**Maximum gap near the Fermi level and outward shift of the neighbours for a set of point defects in crystals that contain bismuth**

For 16 point defects in crystals that contain bismuth, the maximum gap near the Fermi level and outward shift of the neighbours given here were calculated with rev-vdW-DF2, using VASP.

```json
[
  {"crystal": "GeBiSbS4", "crystal structure": "R3m", "defect": "Bi-on-Ge antisite, cell of 28 atoms", "max. gap near the Fermi level (eV)": 0.200, "mean outward shift of neighbours (Å)": 0.12},
  {"crystal": "Ge2BiSb3Te8", "crystal structure": "Pm", "defect": "Te vacancy (site 6 of 8), cell of 27 atoms", "max. gap near the Fermi level (eV)": 0.202, "mean outward shift of neighbours (Å)": -0.15},
  {"crystal": "BiSb3Te3Se3", "crystal structure": "Cm", "defect": "Sb vacancy (next to 4 Se and 2 Te), cell of 29 atoms", "max. gap near the Fermi level (eV)": 0.218, "mean outward shift of neighbours (Å)": 0.08},
  {"crystal": "SnBi4Te7", "crystal structure": "P-3m1", "defect": "Te-on-Bi antisite (site 2 of 2), cell of 36 atoms", "max. gap near the Fermi level (eV)": 0.224, "mean outward shift of neighbours (Å)": -0.03},
  {"crystal": "GeBiSbTe4", "crystal structure": "R3m", "defect": "Te-on-Bi antisite, cell of 28 atoms", "max. gap near the Fermi level (eV)": 0.224, "mean outward shift of neighbours (Å)": 0.00},
  {"crystal": "Bi2Sb2Te5Se", "crystal structure": "Pm", "defect": "Bi-on-Sb antisite (next to 1 Se and 5 Te), cell of 30 atoms", "max. gap near the Fermi level (eV)": 0.241, "mean outward shift of neighbours (Å)": 0.05},
  {"crystal": "Bi3TeSe2", "crystal structure": "P3m1", "defect": "Se-on-Bi antisite (site 6 of 6), cell of 36 atoms", "max. gap near the Fermi level (eV)": 0.284, "mean outward shift of neighbours (Å)": 0.05},
  {"crystal": "Bi2Sb2Te3S3", "crystal structure": "R3m", "defect": "Te-on-S antisite (site 3 of 3), cell of 30 atoms", "max. gap near the Fermi level (eV)": 0.313, "mean outward shift of neighbours (Å)": 0.12},
  {"crystal": "Bi4Te3S3", "crystal structure": "R3m", "defect": "S-on-Te antisite (site 2 of 3), cell of 30 atoms", "max. gap near the Fermi level (eV)": 0.355, "mean outward shift of neighbours (Å)": -0.07},
  {"crystal": "GeBiSb3Te7", "crystal structure": "P3m1", "defect": "Sb vacancy (site 3 of 3), cell of 35 atoms", "max. gap near the Fermi level (eV)": 0.383, "mean outward shift of neighbours (Å)": -0.04},
  {"crystal": "GeBi2Te2Se2", "crystal structure": "R3m", "defect": "Te-on-Se antisite (6-fold site), cell of 28 atoms", "max. gap near the Fermi level (eV)": 0.385, "mean outward shift of neighbours (Å)": 0.09},
  {"crystal": "ScGeBi3Te7", "crystal structure": "P3m1", "defect": "Te vacancy (site 4 of 7), cell of 35 atoms", "max. gap near the Fermi level (eV)": 0.430, "mean outward shift of neighbours (Å)": -0.25},
  {"crystal": "GeBiSbSe4", "crystal structure": "–", "defect": "Se-on-Sb antisite, sheet, cell of 28 atoms", "max. gap near the Fermi level (eV)": 0.456, "mean outward shift of neighbours (Å)": 0.09},
  {"crystal": "BiI", "crystal structure": "C2/m", "defect": "I vacancy (site 1 of 2), cell of 23 atoms", "max. gap near the Fermi level (eV)": 0.560, "mean outward shift of neighbours (Å)": -0.40},
  {"crystal": "PbBi2Te4", "crystal structure": "R-3m", "defect": "Bi vacancy, cell of 27 atoms", "max. gap near the Fermi level (eV)": 0.654, "mean outward shift of neighbours (Å)": -0.04},
  {"crystal": "Bi2SeO5", "crystal structure": "Aem2", "defect": "Se vacancy, cell of 31 atoms", "max. gap near the Fermi level (eV)": 1.489, "mean outward shift of neighbours (Å)": 0.52}
]
```

The maximum gap near the Fermi level does not follow the outward shift of the neighbours in any clear way here. Among the 6 crystals that contain selenium, the outward shift of the neighbours averages 0.15 Å, while the others average -0.07 Å.